The table below lists 13 crystals that contain yttrium together with their formation energy and density of states near the Fermi level, all of which were calculated with r2SCAN in the unnamed code.

| crystal | structure | formation energy (eV/atom) | DOS within 0.2 eV of the Fermi level (states/eV per atom) |
|---|---|---|---|
| YHfN2 | R-3m | -1.9876 | 0.21 |
| YCu2Si2 | I4/mmm | -0.6408 | 0.22 |
| Y3Sb2S | P-3m1 | -1.6724 | 0.28 |
| YCr2B6 | Immm | -0.5507 | 0.41 |
| YGaPt2 | P6_3/mmc | -1.1435 | 0.50 |
| GdYGe2 | Amm2 | -0.9497 | 0.50 |
| YInPt2Sb | P4/nmm | -0.7147 | 0.51 |
| Y3Zn2Pd | P4/mmm | -0.5799 | 0.63 |
| Y2AlRe2Sb | Amm2 | -0.3280 | 0.64 |
| YPdSn | half-Heusler | -0.9383 | 1.02 |
| Y3Mg2Zn | P-3m1 | -0.1912 | 1.03 |
| LiYTa | P6_3/mmc | 0.4886 | 1.12 |
| LaY | P3m1 | 0.0119 | 1.49 |

A general trend links the two properties, in that a higher formation energy usually comes with a higher density of states near the Fermi level. YCr2B6 and YPdSn run against this tendency. YCr2B6 has the higher formation energy (-0.5507 eV/atom against -0.9383 eV/atom), while its density of states near the Fermi level of 0.41 states/eV per atom is lower than the 1.02 states/eV per atom of YPdSn. YCu2Si2 and YGaPt2 also do not follow the pattern, since YCu2Si2 has the higher formation energy of the two, -0.6408 eV/atom to -1.1435 eV/atom, while its density of states near the Fermi level of 0.22 states/eV per atom is lower than the 0.50 states/eV per atom of YGaPt2. LiYTa stands out with a formation energy of 0.4886 eV/atom, the highest in the table, while the formation energy of YHfN2, at -1.9876 eV/atom, is the lowest.